Listed below are the ionisation energy, electron affinity and minimum direct gap of 8 films that contain oxygen. All values were obtained from HSE06@PBE calculations in GPAW. All crystal structures were relaxed beforehand with PBE.

| crystal | crystal structure | film | ionisation energy (eV) | electron affinity (eV) | minimum direct gap (eV) |
|---|---|---|---|---|---|
| GeO2(0001) | P3_121 | 7.7 Å | 9.632 | 5.416 | 4.27 |
| Ga2O3(11-20) | R-3 | 10.2 Å | 9.057 | 5.412 | 3.65 |
| SiGeO4(010) | P2_1/c | 4.4 Å | 10.031 | 5.226 | 4.82 |
| ZnO(10-10) | – | 14 Å, Zn at the surface | 7.326 | 4.862 | 2.46 |
| MgO(0001) | – | 11 Å, Mg at the surface | 6.863 | 1.984 | 4.93 |
| BaSrO2(11-20) | R-3m | 5.7 Å | 3.782 | 1.498 | 2.28 |
| LaLuO3(11-20) | P3m1 | 5.6 Å | 5.427 | 1.287 | 4.45 |
| Y2O3(0001) | R-3c | 15.2 Å | 4.708 | 0.969 | 3.86 |

With 5.416 eV, the electron affinity of GeO2(0001) is the largest in the set. With 0.969 eV, that of Y2O3(0001) is the smallest. In general, the ionisation energy is higher where the electron affinity is larger. GeO2(0001) and SiGeO4(010) do not follow this trend. GeO2(0001) has the larger electron affinity (5.416 eV against 5.226 eV), but its ionisation energy is lower (9.632 eV against 10.031 eV).